Table of band gap and mean nearest-neighbour distance for sheets that contain platinum

Below are the band gap and mean nearest-neighbour distance for 7 sheets that contain platinum. All values come from LDA calculations that I ran in VASP.

```
crystal      band gap (eV)  mean nearest-neighbour distance (Å)
ZrPtTe2Se2           0.000                                2.584
PtTeSe               0.955                                2.567
ZrPtTeSe3            0.000                                2.559
PtSnTe2S2            0.000                                2.524
Pt2Sn2Se5S3          0.666                                2.458
TiPtSeS3             0.719                                2.356
Pt2TeO               0.000                                2.342
```

Within this table, the mean nearest-neighbour distance does not follow the band gap in either direction.